Calculations with HSE06, performed in VASP 6.6.1, provide the band gaps of the 10 crystals with the wurtzite structure tabulated below. The geometries were not optimized with the present method. They had been relaxed with r2SCAN in advance. Unlike the other columns, the mean atomic mass is derived from the formula alone and not from the calculations.

| crystal | mean atomic mass (u) | band gap (eV) |
|---|---|---|
| GeC | 42.3 | 3.261 |
| ZnTe | 96.5 | 2.252 |
| AlN | 20.5 | 5.635 |
| GaAs | 72.3 | 1.379 |
| ZnO | 40.7 | 2.494 |
| BSb | 66.3 | 1.381 |
| TaP | 106.0 | 0.000 |
| BP | 20.9 | 1.705 |
| CdTe | 120.0 | 1.546 |
| AlP | 29.0 | 2.684 |

In general, the band gap is smaller where the mean atomic mass is higher. The trend does not hold for all pairs. The mean atomic mass of GeC is higher than that of BP (42.3 u against 20.9 u), but its band gap is larger (3.261 eV against 1.705 eV). The comparison between ZnTe and BSb yields an additional exception, since ZnTe combines the higher mean atomic mass (96.5 u versus 66.3 u) with a band gap that is larger than that of BSb (2.252 eV versus 1.381 eV). A similar mean atomic mass does not imply a similar band gap. For AlN and BP, the mean atomic mass is 20.5 u and 20.9 u, respectively, while the band gap is 5.635 eV and 1.705 eV.